### Crystals that contain calcium compared by minimum direct gaps

Using VASP with r2SCANh, minimum direct gaps were calculated for 8 crystals that contain calcium. The table gives the results. The crystal structures were relaxed beforehand with PBEsol. The mean atomic mass is not a calculated result. It follows directly from the formula.

| crystal | minimum direct gap (eV) | mean atomic mass (u) |
|---|---|---|
| BaCaLi2Bi2 (P-3m1) | 1.37 | 101.5 |
| BaCaLi2Sb2 (P-3m1) | 1.47 | 72.5 |
| Ca2MgSe3 (Immm) | 3.82 | 56.9 |
| CaCdCu4Sn2S8 (P-42m) | 1.20 | 56.3 |
| CaZn2P2 (P-3m1) | 2.08 | 46.6 |
| CaF2 (fluorite) | 9.35 | 26.0 |
| CaCrO4 (I4_1/amd) | 3.23 | 26.0 |
| Ca2MgO3 (Immm) | 5.90 | 25.4 |

Of all entries, CaF2 has the largest minimum direct gap (9.35 eV) and CaCdCu4Sn2S8 the smallest (1.20 eV). Crystals with a larger minimum direct gap mostly have a lower mean atomic mass, though not in every case. Compare BaCaLi2Sb2 with CaCdCu4Sn2S8. The minimum direct gap of BaCaLi2Sb2 is 1.47 eV, that of CaCdCu4Sn2S8 1.20 eV, and yet the mean atomic mass of BaCaLi2Sb2 (72.5 u) is higher than that of CaCdCu4Sn2S8 (56.3 u).

Calculations of this kind do not show whether all of these crystals can be made. Some exist only on paper.